### Density, maximum atomic spin moment, volume per atom and formation energy calculated for crystals of two elements

Using GPAW 26.7.0 with PBEsol, we computed the density, maximum atomic spin moment, volume per atom and formation energy of 10 crystals of two elements. The results are listed in the table.

| crystal | density (g/cm³) | max. spin moment of an atom (μB) | volume per atom (Å³) | formation energy (eV/atom) |
|---|---|---|---|---|
| CoCu (Imma) | 9.28 | 1.67 | 10.957 | 0.1604 |
| Ag3Mo (Fm-3m) | 10.65 | 0.51 | 16.353 | 0.6451 |
| Co2Cu (P4/mmm) | 7.66 | 1.73 | 13.116 | 0.8410 |
| Co2Pd (I4/mcm) | 9.39 | 1.89 | 13.225 | 0.4827 |
| VC (P6_3/mmc) | 5.73 | 0.09 | 9.129 | −0.2000 |
| CoPt (Pmma) | 16.23 | 1.91 | 12.998 | −0.0624 |
| TiAu (CsCl type) | 12.08 | 0.47 | 16.828 | −0.3519 |
| FeAg3 (Pmm2) | 10.12 | 2.86 | 15.562 | 0.2935 |
| Fe3Ni (P4/mmm) | 8.40 | 2.60 | 11.176 | 0.0458 |
| CoCu2 (I4/mmm) | 9.26 | 1.59 | 11.114 | 0.1305 |

When the crystals were compared, those with a larger volume per atom mostly also had a higher density. This did not hold for Co2Cu and CoCu. The volume per atom of Co2Cu was larger, 13.116 Å³ against 10.957 Å³, yet its density was lower, 7.66 g/cm³ against 9.28 g/cm³. To obtain the density, the mean atomic mass (in u) was divided by the volume per atom (in Å³), and the quotient was multiplied by 1.6605 to express it in g/cm³. For Co2Cu and CoPt, the volume per atom was nearly equal, 13.116 Å³ against 12.998 Å³, yet the density differed clearly, 7.66 g/cm³ against 16.23 g/cm³.